The defect formation energy, outward shift of the neighbours and maximum shift of a host atom listed here for 15 silicon vacancies are calculated values. We obtained them with PET-OMat-S in UPET.

| crystal | crystal structure | defect | defect formation energy (eV) | mean outward shift of neighbours (Å) | max. shift of a host atom (Å) |
|---|---|---|---|---|---|
| NbSi2 | I4/mmm | Si vacancy, cell of 26 atoms | 2.699 | 0.014 | 0.1 |
| CeIr2Si2 | P4/nmm | Si vacancy (5-fold site), cell of 29 atoms | 3.681 | -0.018 | 0.1 |
| SrAuSi3 | I4mm | Si vacancy (4-fold site), +0.75% biaxial strain in the (001) plane, cell of 24 atoms | 0.249 | 0.111 | 0.1 |
| VSi2 | P6_422 | Si vacancy, cell of 26 atoms | 2.109 | -0.019 | 0.2 |
| Si11Ge | Cm | Si vacancy (site 1 of 11), cell of 35 atoms | 3.660 | -0.153 | 0.2 |
| ZrTa2Si6 | C222 | Si vacancy (10-fold site), cell of 35 atoms | 1.924 | -0.012 | 0.2 |
| SiC | P6_3mc | Si vacancy (site 2 of 3), cell of 47 atoms | 7.023 | 0.196 | 0.2 |
| Si | diamond | Si vacancy, cell of 31 atoms | 3.715 | -0.263 | 0.3 |
| Sr3CaSi8 | R32 | Si vacancy (site 2 of 2), cell of 23 atoms | 0.693 | -0.082 | 0.3 |
| Si5Ge4Sn3 | P3m1 | Si vacancy (site 1 of 5), cell of 35 atoms | 2.705 | -0.135 | 0.4 |
| Si2GeSn | P3m1 | Si vacancy (next to 1 Si and 3 Sn), cell of 35 atoms | 1.507 | -0.331 | 0.4 |
| Si7Ge | P-43m | Si vacancy (next to 4 Si), cell of 31 atoms | 3.499 | -0.346 | 0.5 |
| Si5C | I-4m2 | Si vacancy (site 2 of 3), cell of 53 atoms | 1.494 | -0.326 | 0.5 |
| MgCuSi | P-62m | Si vacancy (next to 6 Cu and 3 Mg), cell of 26 atoms | 0.322 | -0.076 | 0.5 |
| SiGeSnN4 | Cm | Si vacancy (4-fold site), cell of 27 atoms | 5.390 | 0.386 | 1.5 |

Of the crystals listed, the Si vacancy in SiC has the highest defect formation energy (7.023 eV) and the Si vacancy in SrAuSi3 the lowest (0.249 eV). The outward shift of the neighbours and the defect formation energy do not follow each other in any clear way here. All defects are neutral, and their energies refer to atoms exchanged with the pure elements.